Listed here are 7 point defects in crystals that contain aluminium together with their maximum atomic spin moment and maximum atomic orbital moment. The values come from PBEsol+SOC calculations run in VASP. These calculations start from structures that had already been relaxed with r2SCAN.

| crystal | crystal structure | defect | max. spin moment of an atom (μB) | max. orbital moment of an atom (μB) |
|---|---|---|---|---|
| AlN | zinc blende | Li-doped, cell of 54 atoms | 0.25 | 0.001 |
| AlGaPN | Pmn2_1 | 25% Mn | 3.35 | 0.001 |
| AlAgS2 | I-42d | Ti-doped, cell of 32 atoms | 0.80 | 0.031 |
| Al2O3 | Pbcn | Zr-doped, cell of 40 atoms | 0.67 | 0.032 |
| TiAlCu2 | Heusler | 25% V | 1.62 | 0.033 |
| AlAs | zinc blende | Nb-doped, cell of 54 atoms | 1.25 | 0.066 |
| LaAlO3 | R-3c | 25% Ru | 0.68 | 0.123 |

No clear trend links the maximum atomic orbital moment to the maximum atomic spin moment in the data shown.